This table covers 9 sheets that contain zirconium. For each, it gives the mean nearest-neighbour distance and minimum direct gap, calculated with PBE+D3(BJ) in VASP.

```
crystal                      form  mean nearest-neighbour distance (Å)  minimum direct gap (eV)
ZrTeSe                   2 layers                                 2.75                     0.56
ZrAsBr                   3 layers                                 2.69                     0.46
ZrHf4Se10                2 layers                                 2.67                     0.89
ZrSnSe3S                 2 layers                                 2.62                     0.86
ZrSe3                single layer                                 2.56                     0.50
ZrS2       turned 180°, S over Zr                                 2.56                     1.63
ZrHfI2N2             single layer                                 2.45                     1.97
Zr2BrN2Cl                3 layers                                 2.36                     1.52
ZrHfTeO3             single layer                                 2.18                     1.42
```

The mean nearest-neighbour distance largely runs against the minimum direct gap. Crystals with a larger minimum direct gap mostly show a smaller mean nearest-neighbour distance. Compare ZrHf4Se10 with ZrSe3. The minimum direct gap of ZrHf4Se10 is larger, at 0.89 eV against 0.50 eV. But its mean nearest-neighbour distance is larger, at 2.67 Å against 2.56 Å. ZrS2 and ZrHfTeO3 form another counterexample. The minimum direct gap of ZrS2 is larger (1.63 eV against 1.42 eV), while its mean nearest-neighbour distance is larger (2.56 Å against 2.18 Å). The 4 crystals that contain selenium have a mean minimum direct gap of 0.70 eV. The others have a mean of 1.40 eV.